Data set on crystals of space group P4/mmm that contain tellurium, with density and volume per atom

For 10 crystals of space group P4/mmm that contain tellurium, density and volume per atom were calculated with optB88-vdW in CP2K and are given in the table. The mean atomic mass needed no calculation beyond the formula. It remains open from these calculations whether all the crystals can be made. Several are only hypothetical.

```
crystal   density (g/cm³)  volume per atom (Å³)  mean atomic mass (u)
ZnPtTeSe              9.1                21.347                 116.8
Mg2TeS                3.8                22.927                  52.1
CdPtTeSe              9.2                23.239                 128.5
HgPtTeSe             10.6                23.586                 150.6
ZnPbTeS               6.6                27.113                 108.1
Sn2TeS                5.4                30.586                  99.3
La2PTe                5.8                31.227                 109.1
SnPbTeS               6.4                31.523                 121.4
CaPbTe2               6.0                34.482                 125.6
SnPbTe2               6.8                35.406                 145.3
```

On the whole, a higher density went with a higher mean atomic mass in this table. Against this tendency, ZnPtTeSe had a higher density than CaPbTe2 (9.1 g/cm³ and 6.0 g/cm³) but a lower mean atomic mass (116.8 u and 125.6 u). Even though its atoms were heavier, CaPbTe2 was less dense than ZnPtTeSe. The reason was the larger volume per atom of CaPbTe2, 34.482 Å³ compared with 21.347 Å³, since density equals mean atomic mass over volume per atom. Crystals that contain selenium, 3 in all, averaged 9.6 g/cm³ in density, against 5.8 g/cm³ for the remaining ones. Down the group (ZnPtTeSe 9.1 g/cm³, CdPtTeSe 9.2 g/cm³, HgPtTeSe 10.6 g/cm³), the density went up step by step. In density, the table spanned 3.8 g/cm³ (Mg2TeS) to 10.6 g/cm³ (HgPtTeSe).